## Point defects in crystals that contain silicon and their distance to the site's neighbours, substitution energy, density of states near the Fermi level and change in volume per atom

The table below lists the distance to the site's neighbours, substitution energy, density of states near the Fermi level and change in volume per atom of 9 point defects in crystals that contain silicon, calculated with PBE in Quantum ESPRESSO.

```
crystal     crystal structure                                                              defect  mean distance to neighbours (Å)  substitution energy (eV)  DOS within 0.4 eV of the Fermi level (states/eV per atom)  change in volume (%)
Zr3Ti2Si3            P6_3/mcm                                           W-doped, cell of 32 atoms                           3.0730                     1.487                                                      0.647                 −1.63
AlMo6Si                  Pm-3                                          As-doped, cell of 32 atoms                           2.7799                     0.922                                                      0.490                  0.37
TaSiC2                  P-4m2                                           P-doped, cell of 32 atoms                           2.4127                    −0.274                                                      0.450                  2.68
TiCoNiSi3                 R3m  Sc-doped, −1% biaxial strain in the (0001) plane, cell of 24 atoms                           2.6627                     0.574                                                      0.444                  0.95
ZrHfTi2Si8                 Cm                                           W-doped, cell of 24 atoms                           2.6858                     2.062                                                      0.369                 −0.33
CoIr2Si6                P-3m1                                          As-doped, cell of 36 atoms                           2.7508                     0.777                                                      0.351                  0.74
NiRuSi4                P4/mmm                                          Pt-doped, cell of 24 atoms                           2.5041                    −0.575                                                      0.283                  1.01
WSiGe                    I4mm                                          Mn-doped, cell of 27 atoms                           2.6481                     0.442                                                      0.248                 −0.90
PtIrSi2                Pmn2_1                                          Bi-doped, cell of 32 atoms                           2.7848                     3.026                                                      0.189                  3.21
```

Of all entries, Bi-doped PtIrSi2 has the highest substitution energy (3.026 eV) and Pt-doped NiRuSi4 the lowest (−0.575 eV). In general, a larger distance to the site's neighbours goes with a higher substitution energy in this table, though not in every case. This does not hold for As-doped AlMo6Si and W-doped ZrHfTi2Si8. The distance to the site's neighbours of As-doped AlMo6Si is larger (2.7799 Å against 2.6858 Å), while its substitution energy is lower (0.922 eV against 2.062 eV). With almost equal distance to the site's neighbours, 2.7799 Å for As-doped AlMo6Si and 2.7848 Å for Bi-doped PtIrSi2, the two differ clearly in substitution energy: 0.922 eV against 3.026 eV. Defect energies refer to neutral defects, with atoms exchanged with the pure elements.